# Table of lattice parameter c and maximum zone-centre phonon frequency without LO shift for crystals of the NiAs type

Entries: 9 crystals of the NiAs type. For each, lattice parameter c and maximum zone-centre phonon frequency without LO shift as calculated with SevenNet-l3i5 (SevenNet 0.13.0).

| crystal | c (Å) | max. phonon at Γ, no LO shift (cm⁻¹) |
|---|---|---|
| CuSn | 5.0598 | 198.87 |
| NiS | 5.2017 | 299.41 |
| NiTe | 5.2705 | 228.00 |
| AuSn | 5.8169 | 109.06 |
| PdSe | 5.8578 | 124.58 |
| MnSe | 5.9564 | 216.74 |
| MoP | 6.5363 | 403.96 |
| TiSe | 6.8288 | 204.11 |
| CuIr | 8.6575 | 240.50 |

Of all entries, MoP has the highest maximum zone-centre phonon frequency without LO shift and AuSn the lowest (403.96 cm⁻¹ and 109.06 cm⁻¹). In this set, lattice parameter c does not follow maximum zone-centre phonon frequency without LO shift in any clear way.